Calculated surface energy, density of states near the Fermi level and net spin moment per atom for a set of films that contain sulfur

Calculations with VASP at the PBEsol level supply the surface energy, density of states near the Fermi level and net spin moment per atom of the 13 films that contain sulfur assembled in the table.

| crystal | crystal structure | film | surface energy (J/m²) | DOS within 0.2 eV of the Fermi level (states/eV per atom) | net moment per atom (μB) |
|---|---|---|---|---|---|
| EuS(110) | rock salt | 6.1 Å | 1.10 | 1.7 | 3.5 |
| MnFeSeS(11-20) | R3m | 5.2 Å | 0.80 | 0.8 | 1.3 |
| Cr3S4(001) | C2/m | 10.4 Å | 1.55 | 0.5 | 1.1 |
| MnS2(001) | Fd-3m | 9.3 Å | 0.59 | 0.5 | 0.9 |
| V2Te2S(11-20) | P-6m2 | 3.8 Å | 0.78 | 0.9 | 0.8 |
| RbFeS2(001) | C2/c | 7.2 Å | 0.57 | 0.6 | 0.6 |
| NaPrS2(11-20) | R-3m | 8.1 Å | 0.79 | 1.6 | 0.5 |
| MnCoS2(10-10) | P-3m1 | 5.7 Å | 0.55 | 0.7 | 0.3 |
| BaMoS3(10-10) | P6_3/mmc | 5.8 Å | 0.32 | 0.5 | 0.3 |
| Sr2CoCu2S2O2(100) | I4/mmm | 5.7 Å | 0.95 | 0.3 | 0.3 |
| TlFeNiS2(100) | I-4m2 | 5.5 Å | 0.69 | 0.5 | 0.1 |
| GaMo4S8(001) | F-43m | 14.5 Å | 0.53 | 0.5 | 0.0 |
| CoS2(001) | Pa-3 | 10.8 Å | 0.52 | 0.5 | 0.0 |

In most of these crystals a higher surface energy is matched by a larger net spin moment per atom, although this holds as a tendency rather than a rule. One pair that goes against it is Sr2CoCu2S2O2(100) and MnS2(001). Although Sr2CoCu2S2O2(100) has the higher surface energy, 0.95 J/m² compared with 0.59 J/m², its net spin moment per atom of 0.3 μB is smaller than the 0.9 μB of MnS2(001).